### Minimum direct gap and volume per atom: results for crystals that contain sulfur

For 12 crystals that contain sulfur, minimum direct gap and volume per atom were calculated with PBE+D3(BJ) using the unnamed plane-wave code. The results are listed below.

```
crystal              minimum direct gap (eV)  volume per atom (Å³)
MgS (rock salt)                          4.0                 17.13
MoS2 (3R-MoS2 type)                      1.8                 17.21
MoS2 (P6_3/mmc)                          1.7                 17.30
MoS2 (2H-MoS2 type)                      1.7                 17.31
WS2 (2H-MoS2 type)                       1.8                 17.43
GeS (GeS type)                           1.3                 21.37
GaS (P6_3/mmc)                           1.6                 21.56
HfS2 (CdI2 type)                         1.8                 21.65
ZrS2 (CdI2 type)                         1.4                 21.81
SnS2 (CdI2 type)                         1.7                 22.57
SnS (GeS type)                           0.8                 23.77
PbS (Cmcm)                               1.1                 25.50
```

The table shows a tendency for volume per atom to be smaller where minimum direct gap is larger. SnS2 and GeS run against this tendency. SnS2 has the larger minimum direct gap, 1.7 eV against 1.3 eV, yet its volume per atom is larger: 22.57 Å³ against 21.37 Å³.